I calculated the density, volume per atom and band gap of 11 crystals that contain yttrium with PBEsol, using VASP, and the values are collected below. The mean atomic mass is not a calculated result but follows from the formula.

```
crystal	structure	density (g/cm³)	volume per atom (Å³)	mean atomic mass (u)	band gap (eV)
Y2AlN3	Cmc2_1	4.687	14.57	41.1	1.6
YSe2	fluorite	5.315	25.71	82.3	0.0
Y3Te2Se	P-3m1	6.307	26.37	100.1	0.0
YCuCl4	P4/mmm	3.791	21.48	49.0	0.8
Y2Ti2O7	Fd-3m	5.052	11.52	35.0	2.8
NaY	CsCl type	2.994	31.03	55.9	0.0
YScO3	P6_3/mmc	4.541	13.30	36.4	3.2
YFeS2	I222	3.998	21.69	52.2	0.0
YB	rock salt	4.464	18.55	49.9	0.0
YN	rock salt	5.975	14.30	51.5	0.1
YCuCl4	I-4	3.729	21.84	49.0	2.0
```

Most crystals with a larger band gap have a lower mean atomic mass. An exception to this tendency: YScO3 has a band gap of 3.2 eV, above the 2.8 eV of Y2Ti2O7, but its mean atomic mass (36.4 u) is higher than that of Y2Ti2O7 (35.0 u).